### Calculated volume per atom, band gap and minimum optical phonon frequency of crystals that contain calcium

The following table contains calculated volume per atom, band gap and minimum optical phonon frequency for 6 crystals that contain calcium. All calculations used PBE and were run in the unnamed plane-wave code.

```
crystal              structure  volume per atom (Å³)  band gap (eV)  min. optical phonon at Γ (cm⁻¹)
Ca2ScTaO6               P4/mmm                  13.1          2.075                          −137.02
Ba3Ca3InBiO2             P-4m2                  28.6          0.000                          −126.43
CaHfO3        cubic perovskite                  13.9          3.696                          −159.58
CaMgNb2P4               P4/mmm                  18.0          0.000                            54.25
CaRh2              cubic Laves                  18.0          0.000                            90.04
CaZrAg2Pb2               P-62m                  24.3          0.000                            13.35
```

The band gap and the volume per atom are inversely correlated in this set: a larger band gap is mostly accompanied by a smaller volume per atom. A comparison of CaHfO3 and Ca2ScTaO6 runs against this tendency. CaHfO3 has the larger band gap of the two (3.696 eV against 2.075 eV), while its volume per atom (13.9 Å³) is larger than that of Ca2ScTaO6 (13.1 Å³). Ba3Ca3InBiO2 shows the largest volume per atom of all entries, 28.6 Å³. At the other end of the range lies Ca2ScTaO6, with 13.1 Å³.

Imaginary phonon frequencies are listed here as negative numbers. Their presence shows that the structure is not stable in the form considered.